For 6 crystals of space group Cm that contain germanium, we calculated the minimum optical phonon frequency, mean nearest-neighbour distance and maximum zone-centre phonon frequency without LO shift with PBEsol, using GPAW 26.7.0. The results are collected in the table below. We include the mean atomic mass for reference. It is obtained from the formula, not computed.

| crystal | min. optical phonon at Γ (cm⁻¹) | mean nearest-neighbour distance (Å) | mean atomic mass (u) | max. phonon at Γ, no LO shift (cm⁻¹) |
|---|---|---|---|---|
| Ge3Te2S | 52 | 2.666 | 84.19 | 223 |
| Si5Ge3 | 75 | 2.371 | 44.79 | 487 |
| Ge5Te4S | 41 | 2.723 | 90.56 | 231 |
| Si3GeSnC3 | 149 | 1.999 | 38.95 | 723 |
| Si2Ge3Sn | 61 | 2.437 | 65.46 | 457 |
| SiGe3Sn2 | 57 | 2.495 | 80.57 | 369 |

Of all the entries, Ge5Te4S reaches the largest mean nearest-neighbour distance (2.723 Å), while Si3GeSnC3 has the smallest mean nearest-neighbour distance (1.999 Å). Sorting the crystals by mean nearest-neighbour distance gives exactly the same order as sorting them by mean atomic mass, with no exceptions.